Crystals that contain ruthenium: net spin moment per atom and formation energy

The table below lists the net spin moment per atom and formation energy of 13 crystals that contain ruthenium, as calculated with PBEsol in VASP 6.6.1.

| crystal | structure | net moment per atom (μB) | formation energy (eV/atom) |
|---|---|---|---|
| NiCu2Ru | P4/mmm | 0.38 | 0.305 |
| CoRu | Pm | 0.42 | 0.172 |
| CoRhRu | P3m1 | 0.46 | 0.118 |
| FeNi3PtRu3 | P-4m2 | 0.32 | 0.064 |
| NiIrRuGe | P4mm | 0.34 | 0.025 |
| LaGdRu6Sn4 | P6/mmm | 0.45 | -0.131 |
| Mn2PtRuP2 | Pmn2_1 | 1.01 | -0.479 |
| Ba2SrRuSe6 | R-3 | 0.21 | -1.053 |
| AlGaRu4O8 | F-43m | 0.15 | -1.145 |
| RuSnPb2O6 | C2/m | 0.20 | -1.233 |
| CaRu2PbO6 | R3m | 0.33 | -1.406 |
| Ta2FeRuPb4O12 | I4/mmm | 0.30 | -1.789 |
| V3RuO8 | Pmmm | 0.04 | -2.134 |

The extremes of the net spin moment per atom in this set are Mn2PtRuP2, at 1.01 μB, and V3RuO8, at 0.04 μB, the former being the largest and the latter the smallest. As a rule, those crystals whose net spin moment per atom is larger also have a formation energy that is higher. An exception is Mn2PtRuP2 compared with NiCu2Ru. Its net spin moment per atom is larger: 1.01 μB versus 0.38 μB. Its formation energy is lower: -0.479 eV/atom versus 0.305 eV/atom. A further counterexample is provided by CaRu2PbO6 and Ba2SrRuSe6. Although the net spin moment per atom of CaRu2PbO6 is larger (0.33 μB against 0.21 μB), its formation energy is lower, at -1.406 eV/atom as opposed to -1.053 eV/atom for Ba2SrRuSe6.